# Crystals of space group I4/mmm compared by densities of states near the Fermi level

For 6 crystals of space group I4/mmm, we calculated densities of states near the Fermi level with AM05, using VASP 6.6.1. The results are given in the following table. The crystal structures used here had been relaxed beforehand with PBE. Only the mean atomic mass is not a calculated quantity here. It is fixed by the formula.

\begin{tabular}{lrr}
\hline
crystal & mean atomic mass (u) & DOS within 0.2 eV of the Fermi level (states/eV per atom) \\
\hline
WGe2 & 110 & 0.30 \\
HfGa8 & 82 & 0.51 \\
LaAu2Si2 & 118 & 0.28 \\
TiGa8 & 67 & 0.67 \\
ZrGa8 & 72 & 0.57 \\
YAg2 & 102 & 0.43 \\
\hline
\end{tabular}

Among these crystals, TiGa8 has the highest density of states near the Fermi level (0.67 states/eV per atom), while LaAu2Si2 has the lowest (0.28 states/eV per atom). The ranking by mean atomic mass is the exact reverse of the ranking by density of states near the Fermi level for every crystal in the table. Each step down the group in the series TiGa8 0.67 states/eV per atom, ZrGa8 0.57 states/eV per atom, HfGa8 0.51 states/eV per atom brings a lower value of the density of states near the Fermi level. If the table is split into the 3 crystals that contain gallium and the remainder, the mean density of states near the Fermi level is 0.58 states/eV per atom in the first group and 0.34 states/eV per atom in the second.